# Lattice parameter a, elastic constant C13 and minimum optical phonon frequency in crystals of space group P-3m1 that contain gallium

What follows is a table of 12 crystals of space group P-3m1 that contain gallium. For each, the lattice parameter a, elastic constant C13 and minimum optical phonon frequency come from calculations with SevenNet-l3i5, carried out in SevenNet.

```
crystal,a (Å),C13 (GPa),min. optical phonon at Γ (cm⁻¹)
AlGaAu2O4,2.987,112.5,54
Ga3InCu4O8,3.098,108.7,30
ScGaCu2O4,3.129,106.7,53
Al2GaInO6,3.197,120.6,95
ScGa2InO6,3.338,124.8,93
Sc2GaInO6,3.407,82.5,60
Ga2InBiO6,3.470,130.5,58
GaInBi2O6,3.658,78.8,-198
ScGa2InSe6,3.985,10.4,12
Sc2GaInS6,4.104,34.1,-83
Sc2GaInSe6,4.336,28.4,-56
LaAl2Ga2,4.374,57.7,57
```

Of all the crystals in the table, Ga2InBiO6 has the highest elastic constant C13, at 130.5 GPa, and ScGa2InSe6 has the lowest, at 10.4 GPa. There is a general tendency in the table for a higher minimum optical phonon frequency to go along with a higher elastic constant C13. Compare Sc2GaInO6 and AlGaAu2O4: the minimum optical phonon frequency is higher for Sc2GaInO6 (60 cm⁻¹, against 54 cm⁻¹), while the elastic constant C13 is lower (82.5 GPa, against 112.5 GPa). Ga2InBiO6 and LaAl2Ga2 are a near match in minimum optical phonon frequency (58 cm⁻¹ and 57 cm⁻¹) but not in elastic constant C13, which is 130.5 GPa for Ga2InBiO6 and 57.7 GPa for LaAl2Ga2. A negative entry among the phonon frequencies should not be read as a real vibration. It is the usual way of writing an imaginary frequency, which tells us that this arrangement of atoms is not stable.